The following table gives 8 crystals that contain arsenic together with their mean nearest-neighbour distance and density, as obtained from TPSS calculations run in VASP 6.6.1. The mean atomic mass in the table is not a calculated result. It follows directly from the chemical formula.

| crystal | structure | mean nearest-neighbour distance (Å) | density (g/cm³) | mean atomic mass (u) |
|---|---|---|---|---|
| Al2AsN | Cm | 2.05 | 3.800 | 35.72 |
| B3AsPN | Cm | 1.76 | 4.013 | 25.39 |
| In2AsP | P-4m2 | 2.61 | 5.020 | 83.88 |
| AlIn2SbAs2 | Cm | 2.58 | 5.036 | 88.04 |
| GaBAs2 | P-4m2 | 2.23 | 5.243 | 57.59 |
| GaInAs2 | P-4m2 | 2.54 | 5.304 | 83.60 |
| In4SbAs3 | P-43m | 2.70 | 5.413 | 100.73 |
| GaIn3AsN3 | Amm2 | 2.14 | 6.266 | 66.39 |

The mean nearest-neighbour distance ranges from 1.76 Å for B3AsPN up to 2.70 Å for In4SbAs3. Crystals with a higher mean atomic mass tend to have a larger mean nearest-neighbour distance as well, although the trend is not strict. AlIn2SbAs2 and In2AsP are an example that does not fit. Although the mean atomic mass of AlIn2SbAs2 is higher (88.04 u, versus 83.88 u for In2AsP), its mean nearest-neighbour distance is smaller (2.58 Å, versus 2.61 Å).